## Notes on minimum optical phonon frequency and lattice parameter b in crystals of space group Imma that contain oxygen

Table of minimum optical phonon frequency and lattice parameter b, calculated with r2SCAN in the unnamed plane-wave code, covering 9 crystals of space group Imma that contain oxygen.

| crystal | min. optical phonon at Γ (cm⁻¹) | b (Å) |
|---|---|---|
| Ca2SnO4 | 114.8 | 6.64 |
| YAlO3 | 103.2 | 7.42 |
| MgGaInO4 | 97.7 | 6.19 |
| Cd2SnO4 | 61.0 | 6.46 |
| Zn2SnO4 | 77.0 | 6.24 |
| GaInCdO4 | 99.2 | 6.41 |
| Mg2SnO4 | 122.8 | 6.22 |
| InGaZnO4 | 91.4 | 6.18 |
| SiO2 | -66.3 | 9.54 |

Of all entries, Mg2SnO4 shows the highest minimum optical phonon frequency (122.8 cm⁻¹) and SiO2 the lowest (-66.3 cm⁻¹). No clear trend links the minimum optical phonon frequency to the lattice parameter b here. Any negative frequency in the table above is an imaginary mode, so the structure is not stable as it stands.